Crystals with the cubic perovskite structure: density of states at the Fermi level and lattice parameter a

For 6 crystals with the cubic perovskite structure, the density of states at the Fermi level and lattice parameter a were calculated with PBE in VASP, and the results are collected below.

```
crystal  DOS at the Fermi level (states/eV per atom)  a (Å)
ZnCuH3                                          0.22  3.527
CaRuO3                                          0.39  3.917
NaSbO3                                          0.12  3.961
SrRuO3                                          0.39  3.967
RuPbO3                                          0.45  3.986
BaRuO3                                          0.42  4.039
```

The density of states at the Fermi level ranges from 0.12 states/eV per atom for NaSbO3 up to 0.45 states/eV per atom for RuPbO3. On the whole, the lattice parameter a is larger where the density of states at the Fermi level is higher, although the rule is not strict. Not every pair fits, however. Compared with NaSbO3, ZnCuH3 has the higher density of states at the Fermi level, 0.22 states/eV per atom against 0.12 states/eV per atom, and still its lattice parameter a of 3.527 Å is smaller than the 3.961 Å of NaSbO3.